Computed densities of states near the Fermi level of crystals of four elements

Using optB88-vdW in SIESTA, we calculated the densities of states near the Fermi level of 18 crystals of four elements, which the table below summarizes. The geometries entering these calculations had been relaxed with r2SCAN. The mean atomic mass is not a calculated result but follows directly from the chemical formula. Whether each of these crystals can be synthesised is not established by such calculations. Some of them exist only on paper.

```
crystal	structure	mean atomic mass (u)	DOS within 0.2 eV of the Fermi level (states/eV per atom)
HgSnPb2Te4	P2/m	155.5	0.214
CuAuPd2Sn2	P-3m1	118.5	0.275
InNiPdSb	Pmn2_1	100.4	0.361
Y4Zn2CuIr	R-3m	92.8	0.560
CoIrSiGe	P2_1	88.0	0.352
Sc4Zn2CuIr	R-3m	70.8	0.560
TaNb4CN4	Amm2	62.1	0.327
TiAlBi2O6	P4/mmm	58.9	0.336
SrNb2PbO6	P4/mmm	57.7	0.311
ZrTiWSi6	P2	54.6	0.259
HfTi2CN2	P-3m1	52.4	0.327
HfTi3CN3	R3m	47.0	0.361
Al3InSbN3	Pm	44.9	0.202
BaSc2SnO6	P4/mmm	44.2	0.716
BaAl2SnO6	P4/mmm	40.6	0.238
Al3InAsN3	Pm	39.1	0.065
Y2TiAlO6	P4/mmm	34.9	0.355
Sc2TiAlO6	P4/mmm	26.1	0.450
```

No systematic trend connects the density of states near the Fermi level with the mean atomic mass in the table.